The workflow computed density of states near the Fermi level, outward shift of the neighbours and maximum shift of a host atom for 8 point defects in crystals that contain indium. It used PBEsol as the method and the unnamed code as the program. The results are collected in the following table.

```
crystal         crystal structure                                                            defect  DOS within 0.4 eV of the Fermi level (states/eV per atom)  mean outward shift of neighbours (Å)  max. shift of a host atom (Å)
Ca2In8Ag                   P4/mmm                                      Ca vacancy, cell of 32 atoms                                                       0.43                                −0.103                           0.18
InAu3BiSb                  P2_1/m                                      Sb vacancy, cell of 23 atoms                                                       0.43                                −0.041                           1.09
MnInCu4                    P6_3mc                 In-on-Cu antisite (site 2 of 2), cell of 36 atoms                                                       0.42                                 0.087                           0.11
Ba4Mg2In2Si3Ge               Fmm2       Ge-on-Mg antisite (next to 1 Ge and 2 Si), cell of 24 atoms                                                       0.41                                −0.094                           0.33
In4Te3                       R-3m                 In-on-Te antisite (site 2 of 2), cell of 28 atoms                                                       0.41                                −0.029                           0.19
Al3InSbAs2P                  Amm2  In-on-Al antisite (next to 2 As, 2 P and 2 Sb), cell of 32 atoms                                                       0.36                                 0.132                           0.17
In2AsN                        R3m                        In vacancy (3-fold site), cell of 51 atoms                                                       0.19                                 0.548                           0.55
Ga3In2Sb5                     R3m                 Ga-on-Sb antisite (site 1 of 5), cell of 30 atoms                                                       0.18                                −0.178                           0.20
```

In this table, the outward shift of the neighbours and the density of states near the Fermi level show no clear relation.